What follows is a table of 14 crystals that contain silicon. For each, the effective electron mass and band gap come from calculations with PBEsol, carried out in VASP. Band gaps from PBEsol generally fall short of the measured ones. These results say nothing about whether each crystal can be made in practice, and some of the crystals exist only as calculated structures.

```
crystal      structure  electron mass (mₑ)  band gap (eV)
Y2TiSiO7            Cm                2.85          4.317
HfSi2GeO8         P2_1                0.66          4.701
KScSiO4           P6_3                0.54          4.287
ZrSi2N4            R3m                0.81          2.099
HfSiGe2O8          I-4                0.32          1.873
AlAgSiSe4          I-4                0.20          1.833
MgZn3Si4O12         C2                0.42          3.719
Si2GeSnO8         P2/m                0.30          2.418
Si3GeO8           Immm                0.42          3.802
Cd4SiSnO8         C2/m                0.18          0.312
HfSi3Ge2N8          Cm                0.38          1.511
Si3CO8            P3m1                0.61          5.085
ScInSi2O7         C2/m                0.49          3.553
Hf2Si3PbN8          C2                0.43          1.379
```

The effective electron mass ranges from 0.18 mₑ for Cd4SiSnO8 up to 2.85 mₑ for Y2TiSiO7. There is a general tendency in the table for a larger effective electron mass to go along with a larger band gap. One exception is Hf2Si3PbN8. Its effective electron mass of 0.43 mₑ is larger than the 0.30 mₑ of Si2GeSnO8, but its band gap, at 1.379 eV, is smaller than that of Si2GeSnO8, at 2.418 eV.